For 19 films that contain indium, the electron affinity and band gap were calculated with r2SCAN+rVV10 using VASP, and the results are collected in the following table. Structural relaxation was done separately, with PBEsol, before the properties were calculated.

| crystal | crystal structure | film | electron affinity (eV) | band gap (eV) |
|---|---|---|---|---|
| In2IBr(010) | Amm2 | 9.3 Å | 3.504 | 1.549 |
| Ga2In2SbAsP2(11-20) | – | 8 Å, Sb at the surface | 3.740 | 1.508 |
| GaInSb2(11-20) | P3m1 | 4.5 Å | 3.791 | 1.465 |
| AlGaInP3(010) | Imm2 | 7.9 Å | 4.184 | 1.448 |
| InP(110) | zinc blende | 16.6 Å | 4.036 | 1.396 |
| In2SbP(11-20) | P3m1 | 8.7 Å | 3.795 | 1.374 |
| AlGaInAs3(11-20) | P3m1 | 8.2 Å | 4.003 | 1.351 |
| In3As2P(11-20) | P3m1 | 8.5 Å | 3.939 | 1.319 |
| Ga2In2AsP2N(11-20) | – | 8 Å, N at the surface | 4.092 | 1.304 |
| In5As2P3(110) | – | 10 Å, As at the surface | 4.033 | 1.137 |
| GaInN2(11-20) | P3m1 | 10.1 Å | 4.572 | 1.009 |
| InSb(110) | – | 9 Å, Sb at the surface | 3.825 | 0.938 |
| In2SbAs(110) | – | 9 Å, As at the surface | 4.054 | 0.886 |
| InTe(110) | C2/m | 8.3 Å | 4.761 | 0.626 |
| Al3InBi3As(010) | Cm | 11.1 Å | 4.114 | 0.525 |
| In4N3Cl3(010) | Cm | 7.6 Å | 5.206 | 0.450 |
| In2TeS(100) | Pmn2_1 | 6.3 Å | 4.780 | 0.359 |
| InN(10-10) | wurtzite | 12.3 Å | 4.937 | 0.341 |
| In5P3N2(110) | – | 10 Å, N at the surface | 4.723 | 0.189 |

Of all the entries, In2IBr(010) shows the smallest electron affinity and In4N3Cl3(010) the largest, with values of 3.504 eV and 5.206 eV respectively. In general, the band gap is smaller where the electron affinity is larger, with some exceptions. A case that does not fit is that of AlGaInP3(010) and InSb(110). The electron affinity is 4.184 eV for AlGaInP3(010) and 3.825 eV for InSb(110), and the band gap is 1.448 eV and 0.938 eV, so the crystal with the larger electron affinity here has the larger band gap. The mean electron affinity is 4.706 eV among the 5 crystals that contain nitrogen and 4.040 eV among those that do not. Although Ga2In2AsP2N(11-20) and Al3InBi3As(010) are almost equal in electron affinity, at 4.092 eV and 4.114 eV, their band gap differs markedly: 1.304 eV against 0.525 eV.